Table of calculated ionisation energy, band gap and electron affinity: sheets that contain strontium

The values in this table come from PBEsol calculations in GPAW and cover the ionisation energy, band gap and electron affinity of 10 sheets that contain strontium.

```
crystal	ionisation energy (eV)	band gap (eV)	electron affinity (eV)
SrBiS2F	5.1	0.733	4.40
SrBiTe2F	5.3	0.821	4.45
SrPSe3	5.8	2.166	3.68
SrBi2Se4	6.1	1.127	5.01
SrSbSe3	6.0	1.327	4.63
SrBiSe2F	5.2	0.689	4.52
SrBi2Te4	5.6	1.153	4.46
SrBiO2F	4.8	1.377	3.40
SrSbSe2Cl	5.4	0.290	5.10
SrO	3.3	2.130	1.19
```

In general, the electron affinity falls as the band gap rises, although not in every case. Counter to this tendency, the electron affinity of SrSbSe3 (4.63 eV) is larger than that of SrBiS2F (4.40 eV), even though the band gap of SrSbSe3 is larger (1.327 eV vs 0.733 eV). A further exception is SrBi2Se4. Compared with SrBiSe2F, it shows a larger band gap (1.127 eV versus 0.689 eV) but an electron affinity that is larger (5.01 eV versus 4.52 eV). The band gap hardly separates SrPSe3 (2.166 eV) from SrO (2.130 eV), while the electron affinity does: 3.68 eV against 1.19 eV.